Lattice parameter a and longitudinal speed of sound for a set of crystals of space group P-43m that contain oxygen

The values in the table come from MACE-MPA-0 calculations in MACE and give the lattice parameter a and longitudinal speed of sound of 6 crystals of space group P-43m that contain oxygen.

| crystal | a (Å) | longitudinal speed of sound (km/s) |
|---|---|---|
| La3ZnO4 | 5.6751 | 4.310 |
| Zr3GeO8 | 5.1289 | 7.620 |
| Ca3ZnO4 | 5.1116 | 5.797 |
| Zr4H7O | 4.8637 | 6.216 |
| Zn3CdO4 | 4.7558 | 5.270 |
| Mg3CdO4 | 4.7384 | 6.052 |

In this table, the longitudinal speed of sound does not follow the lattice parameter a in any clear way. La3ZnO4 has the largest lattice parameter a in the table, 5.6751 Å, and Mg3CdO4 has the smallest, 4.7384 Å. Although Zr3GeO8 and Ca3ZnO4 share almost the same lattice parameter a (5.1289 Å and 5.1116 Å), their longitudinal speed of sound is clearly different, 7.620 km/s and 5.797 km/s.